Calculated maximum shift of a host atom and outward shift of the neighbours for zinc vacancies

For 8 zinc vacancies, the maximum shift of a host atom and outward shift of the neighbours were calculated at the MACE-MPA-0 level using MACE. The results are collected in the following table.

| crystal | crystal structure | defect | max. shift of a host atom (Å) | mean outward shift of neighbours (Å) |
|---|---|---|---|---|
| ZnPb | CsCl type | Zn vacancy, cell of 31 atoms | 0.02 | 0.0 |
| Mg2ZnO3 | P-3m1 | Zn vacancy, cell of 23 atoms | 0.09 | 0.1 |
| Mg3ZnO4 | Cmmm | Zn vacancy, cell of 31 atoms | 0.10 | 0.1 |
| MgZn7O8 | Cm | Zn vacancy (site 1 of 5), cell of 31 atoms | 0.29 | 0.2 |
| MgZn | P6_3/mmc | Zn vacancy, cell of 35 atoms | 0.29 | -0.2 |
| MgZn5O6 | P3m1 | Zn vacancy (site 3 of 5), cell of 35 atoms | 0.49 | 0.2 |
| MgZn4CdO6 | Cm | Zn vacancy (site 1 of 4), cell of 35 atoms | 0.65 | 0.3 |
| ZnIn2S4 | – | Zn vacancy, sheet, cell of 27 atoms | 0.79 | 0.7 |

Reading down the outward shift of the neighbours column, the largest value is that of the Zn vacancy in ZnIn2S4, 0.7 Å, and the smallest value is that of the Zn vacancy in MgZn, -0.2 Å. The maximum shift of a host atom and the outward shift of the neighbours tend to rise together: where the maximum shift of a host atom is larger, the outward shift of the neighbours is usually larger too. An exception: the Zn vacancy in MgZn has a larger maximum shift of a host atom than the Zn vacancy in Mg2ZnO3 (0.29 Å and 0.09 Å), but the outward shift of the neighbours of the Zn vacancy in MgZn, -0.2 Å, is smaller than that of the Zn vacancy in Mg2ZnO3, 0.1 Å.